### Minimum optical phonon frequency and lattice parameter a of crystals of space group P3m1

Below are calculated values of the minimum optical phonon frequency and lattice parameter a for 16 crystals of space group P3m1. The method throughout was SevenNet-0+D3(BJ), run in SevenNet. Mean atomic masses are worked out from the formulae alone and are not part of the computed results.

| crystal | min. optical phonon at Γ (cm⁻¹) | a (Å) | mean atomic mass (u) |
|---|---|---|---|
| CdHg2Te3 | 16 | 4.629 | 149.40 |
| Bi4Sb2Te5Se | 16 | 4.332 | 149.70 |
| GaBi5Te5Se4 | -27 | 4.208 | 137.90 |
| MgZnCd2Se4 | 26 | 4.202 | 78.80 |
| AlInAsP | 64 | 4.085 | 61.92 |
| Ga2Tl2TeSe3 | 12 | 4.054 | 114.09 |
| GaInTeSe | 13 | 4.043 | 97.78 |
| MgZnCd2S4 | 36 | 4.005 | 55.34 |
| Ga2In2TeSe3 | 15 | 3.975 | 91.70 |
| Ga2In2Se3S | 17 | 3.858 | 79.76 |
| Ga4TeSe3 | 19 | 3.840 | 80.43 |
| LaLuY2O6 | 66 | 3.707 | 58.77 |
| HfSn3SeS7 | 17 | 3.672 | 69.83 |
| TiSnS4 | 28 | 3.537 | 49.14 |
| MgZnCd2O4 | 41 | 3.416 | 47.31 |
| AlGa3In2N6 | 57 | 3.292 | 45.82 |

The highest minimum optical phonon frequency in the table belongs to LaLuY2O6 (66 cm⁻¹), and the lowest to GaBi5Te5Se4 (-27 cm⁻¹). Minimum optical phonon frequency and mean atomic mass broadly run against each other here: a higher minimum optical phonon frequency usually comes with a lower mean atomic mass. Compare Bi4Sb2Te5Se and Ga2Tl2TeSe3. Although Bi4Sb2Te5Se has the higher minimum optical phonon frequency (16 cm⁻¹, with 12 cm⁻¹ for Ga2Tl2TeSe3), its mean atomic mass is higher, at 149.70 u against 114.09 u. Another pair that goes against the trend is AlInAsP and TiSnS4. The minimum optical phonon frequency of AlInAsP is higher (64 cm⁻¹ vs 28 cm⁻¹), but its mean atomic mass of 61.92 u is higher than the 49.14 u of TiSnS4. With just one element replaced by the next in its group, the minimum optical phonon frequency goes down step by step: MgZnCd2O4 41 cm⁻¹, MgZnCd2S4 36 cm⁻¹, MgZnCd2Se4 26 cm⁻¹.

Imaginary phonon frequencies are shown in the table as negative values. Any such value means the structure is unstable in the form given.